Computed estimated Vickers hardness and longitudinal speed of sound of crystals of space group Cm

For 17 crystals of space group Cm we computed the estimated Vickers hardness and longitudinal speed of sound at the PET-OMat-S level in UPET. The results are given in the following table.

```
crystal        estimated Vickers hardness (GPa)  longitudinal speed of sound (km/s)
Ga5InSb5As                                  4.0                               3.860
SiGe4Sn5                                    4.3                               4.024
Ga3In2SbAs4                                 4.4                               4.149
Al3GaIn2SbAs5                               4.8                               4.623
Ga3In4AsP6                                  5.4                               4.944
Ga4In2As3P3                                 5.5                               4.811
Ga4SbAsP2                                   5.9                               4.886
AlGa3In2P6                                  6.1                               5.581
Al2Ga3As4P                                  6.1                               5.293
Al2InB3SbAs5                                7.1                               5.388
Si7Ge4Sn                                    7.5                               6.087
Si14GeSn                                    8.2                               7.309
Si11Sn                                      8.2                               7.450
Al6PN5                                     13.6                               9.513
AlB4P5                                     15.6                               9.701
Al2GaB3N6                                  20.6                              10.345
Si4SnC5                                    23.1                               9.608
```

On the whole, the longitudinal speed of sound goes up with the estimated Vickers hardness: where the estimated Vickers hardness is higher, the longitudinal speed of sound is mostly higher too. The trend does not hold for Ga4In2As3P3 and Ga3In4AsP6. The estimated Vickers hardness is 5.5 GPa for Ga4In2As3P3 and 5.4 GPa for Ga3In4AsP6, while the longitudinal speed of sound is 4.811 km/s for Ga4In2As3P3, which is lower than the 4.944 km/s of Ga3In4AsP6.